These are calculated values, not measured ones: band gaps for 14 crystals of two elements, computed with WC using PySCF. Before these calculations, the structures had been relaxed with PBE. The mean atomic mass column needs no calculation, since it is fixed by the formula.

```
crystal,structure,band gap (eV),mean atomic mass (u)
MgO,rock salt,4.237,20
AlN,zinc blende,3.184,20
AlN,wurtzite,4.208,20
TiC,P6_3mc,0.000,30
GaN,wurtzite,1.573,42
SiGe,Pmm2,0.456,50
SiGe,zinc blende,0.472,50
AlAs,zinc blende,1.533,51
MgSe,wurtzite,2.261,52
NbP,I4_1md,0.000,62
InN,wurtzite,0.000,64
AlIn,Fd-3m,0.000,71
TaP,I4_1md,0.000,106
InAg3,Cu3Au type,0.000,110
```

Replacing one element by the next one down its group decreases the band gap at each step: AlN (wurtzite) 4.208 eV, GaN 1.573 eV, InN 0.000 eV. There is a tendency for the mean atomic mass to be lower where the band gap is larger. Compare MgSe with TiC: at 2.261 eV against 0.000 eV, the band gap of MgSe is larger, while its mean atomic mass of 52 u is higher than the 30 u of TiC. The mean band gap is 0.000 eV among the 3 crystals that contain indium and 1.629 eV among the others.